### Crystals with the hcp structure compared by density of states near the Fermi level, mean nearest-neighbour distance and lattice parameter c

For 15 crystals with the hcp structure, the following table gives the density of states near the Fermi level, mean nearest-neighbour distance and lattice parameter c as calculated with rSCAN in GPAW.

| crystal | DOS within 0.2 eV of the Fermi level (states/eV per atom) | mean nearest-neighbour distance (Å) | c (Å) |
|---|---|---|---|
| La | 1.901 | 3.7345 | 6.031 |
| Y | 1.889 | 3.5555 | 5.706 |
| Rh | 1.671 | 2.6879 | 4.369 |
| Ta | 1.222 | 2.8850 | 5.127 |
| Ti | 0.903 | 2.8630 | 4.620 |
| Zr | 0.864 | 3.1788 | 5.141 |
| Ru | 0.796 | 2.6390 | 4.256 |
| Hf | 0.665 | 3.1237 | 5.036 |
| Sb | 0.658 | 3.3058 | 5.279 |
| Tl | 0.424 | 3.4079 | 5.429 |
| Al | 0.383 | 2.8261 | 4.662 |
| Mg | 0.363 | 3.1524 | 5.110 |
| Ag | 0.266 | 2.8881 | 4.790 |
| Zn | 0.182 | 2.6448 | 4.668 |
| Be | 0.053 | 2.2146 | 3.571 |

The lattice parameter c and the mean nearest-neighbour distance mostly go up together in this table: a larger lattice parameter c usually comes with a larger mean nearest-neighbour distance. Ta goes against this: its lattice parameter c is larger than that of Hf (5.127 Å against 5.036 Å), yet its mean nearest-neighbour distance is smaller (2.8850 Å against 3.1237 Å).

Zn is a further exception. Its lattice parameter c is larger than that of Ti (4.668 Å against 4.620 Å), yet its mean nearest-neighbour distance is smaller than that of Ti (2.6448 Å against 2.8630 Å). Looking down the lattice parameter c column, the largest value belongs to La (6.031 Å) and the smallest to Be (3.571 Å).